Crystals that contain tantalum, Fermi velocity and density of states near the Fermi level

This table lists the Fermi velocity and density of states near the Fermi level of 11 crystals that contain tantalum, which I calculated with PBE in FLEUR. The structures used here had already been relaxed with PBEsol. Unlike the other columns, the mean atomic mass needs no calculation beyond the formula.

```
crystal               mean atomic mass (u)  mean Fermi velocity (×10⁵ m/s)  DOS within 0.2 eV of the Fermi level (states/eV per atom)
Ta2Co (antifluorite)                   140                            3.42                                                      1.096
TiTaC2 (P4/mmm)                         63                            6.86                                                      0.293
TaNbB2 (Amm2)                           74                            5.91                                                      0.225
Ta3Mo (P4/mmm)                         160                            5.46                                                      1.105
TiTaRuW (F-43m)                        128                            4.69                                                      0.546
TaNbW2 (F-43m)                         160                            7.15                                                      0.655
TaSi (I-4m2)                           105                            6.45                                                      0.501
TaNiSi2 (P4/mmm)                        74                            4.06                                                      0.611
Ta3Cu (Cu3Au type)                     152                            3.83                                                      1.159
TaVGe2 (Pmm2)                           94                            4.42                                                      0.522
TiTaSi2 (Pmm2)                          71                            4.94                                                      0.550
```

As a rule, the mean atomic mass is higher where the density of states near the Fermi level is higher, though not in every case. Against this tendency, the mean atomic mass of TiTaSi2 (71 u) is lower than that of TaSi (105 u), although TiTaSi2 has a higher density of states near the Fermi level (0.550 states/eV per atom against 0.501 states/eV per atom).

In this table Ta3Cu reaches the highest density of states near the Fermi level, 1.159 states/eV per atom, while TaNbB2 has the lowest density of states near the Fermi level, 0.225 states/eV per atom. TiTaRuW and TiTaSi2 show how far apart the mean atomic mass can be at nearly equal density of states near the Fermi level: 0.546 states/eV per atom and 0.550 states/eV per atom for the density of states near the Fermi level, 128 u and 71 u for the mean atomic mass.